Elastic constant C13 and elastic constant C11 for a set of crystals that contain aluminium

The elastic constant C13 and elastic constant C11 of 10 crystals that contain aluminium were calculated with CP2K at the LDA level and are collected in the table. Bear in mind that some of these crystals exist only on paper, and calculations of this kind do not tell us which can be made.

```json
[
  {"crystal": "GaAlN2", "structure": "P3m1", "C13 (GPa)": 99, "C11 (GPa)": 376},
  {"crystal": "Al2InP2N", "structure": "I-4m2", "C13 (GPa)": 78, "C11 (GPa)": 183},
  {"crystal": "Al2InAs2N", "structure": "I-4m2", "C13 (GPa)": 67, "C11 (GPa)": 155},
  {"crystal": "AlInAs2", "structure": "P-4m2", "C13 (GPa)": 51, "C11 (GPa)": 121},
  {"crystal": "AlAsPN", "structure": "R3m", "C13 (GPa)": 43, "C11 (GPa)": 140},
  {"crystal": "GaAlAs2", "structure": "P3m1", "C13 (GPa)": 34, "C11 (GPa)": 138},
  {"crystal": "Al2SbAs", "structure": "R3m", "C13 (GPa)": 33, "C11 (GPa)": 117},
  {"crystal": "Al3Bi2As", "structure": "P3m1", "C13 (GPa)": 27, "C11 (GPa)": 96},
  {"crystal": "NaAlTe2", "structure": "I4/mcm", "C13 (GPa)": 12, "C11 (GPa)": 31},
  {"crystal": "Al4TeSe2S", "structure": "R3m", "C13 (GPa)": 11, "C11 (GPa)": 98}
]
```

On the whole, the elastic constant C13 is higher where the elastic constant C11 is higher. Not every pair fits. AlAsPN has an elastic constant C11 of 140 GPa and AlInAs2 one of 121 GPa, yet the elastic constant C13 of AlAsPN (43 GPa) is lower than that of AlInAs2 (51 GPa). The elastic constant C11 ranges from 31 GPa for NaAlTe2 to 376 GPa for GaAlN2.